### Crystals that contain tin, with calculated mean nearest-neighbour distances

The table below gives mean nearest-neighbour distances for 16 crystals that contain tin, calculated with SevenNet-l3i5 using SevenNet. The mean atomic mass is included for reference. It follows from the formula and involves no calculation of the crystal.

```
crystal      structure  mean atomic mass (u)  mean nearest-neighbour distance (Å)
BaSrHfSnO6        P4/n                 61.81                                 2.21
MgSnO2              Cm                 43.75                                 2.00
ZnAg2SnS4          I-4                 66.01                                 2.43
NiAu2PdSn4       P-3m1                129.24                                 2.70
SiGe2Sn             Cm                 73.01                                 2.48
Zn2SnO3             C2                 49.58                                 2.02
Sn2Te3Se          R-3m                116.53                                 2.89
Mg2SnO4           Pbam                 33.05                                 2.06
Sr2ZrSnO6       P4/mcc                 48.12                                 2.20
Ba4TiSn3S12       I4mm                 66.90                                 2.57
Sr2ZrSnO6         Pmna                 48.12                                 2.18
Al2SnPbO6        P-3m1                 47.59                                 1.96
SnSe2O6         P2_1/c                 41.41                                 1.77
GeSn              Pmm2                 95.67                                 2.63
Sr2HfSnN4         C2/m                 66.06                                 2.35
MgZnSn2O4         P3m1                 48.89                                 2.08
```

Of the crystals listed, Sn2Te3Se has the largest mean nearest-neighbour distance (2.89 Å) and SnSe2O6 the smallest (1.77 Å). Across the table, a larger mean nearest-neighbour distance tends to go with a higher mean atomic mass. Compare Mg2SnO4 with Al2SnPbO6. Although Mg2SnO4 has the larger mean nearest-neighbour distance (2.06 Å, against 1.96 Å), its mean atomic mass of 33.05 u is lower than the 47.59 u of Al2SnPbO6. Whether all of these crystals can be made is not something these calculations show. A few of them exist only on paper.